This table gives the mean nearest-neighbour distance and density for 14 crystals of space group C2/m that contain sulfur. The values come from calculations with MACE-MPA-0+D3(BJ), done in MACE 0.3.16.

```
crystal    mean nearest-neighbour distance (Å)  density (g/cm³)
ZrSn2S6                                   2.57             4.34
Zr3Se2S4                                  2.58             4.52
HfSn4S10                                  2.56             4.87
Zr3Se4S2                                  2.61             5.09
In4Se3S                                   2.61             5.11
CdSbS2Br                                  2.61             5.12
Hf2TiS6                                   2.47             5.34
SnSeS                                     2.63             5.35
PtSn2S6                                   2.47             5.48
PbSbS2Br                                  2.73             5.55
PtSnS4                                    2.44             5.95
HfSeS                                     2.57             7.05
Bi4Te4SeS                                 3.03             7.68
WSeS                                      2.45             8.46
```

At the top of the range in mean nearest-neighbour distance stands Bi4Te4SeS, with 3.03 Å. At the bottom stands PtSnS4, with 2.44 Å. In this table, the mean nearest-neighbour distance and the density show no clear relation. For Hf2TiS6 and WSeS, the mean nearest-neighbour distance is nearly the same, 2.47 Å against 2.45 Å. The density differs clearly, 5.34 g/cm³ against 8.46 g/cm³.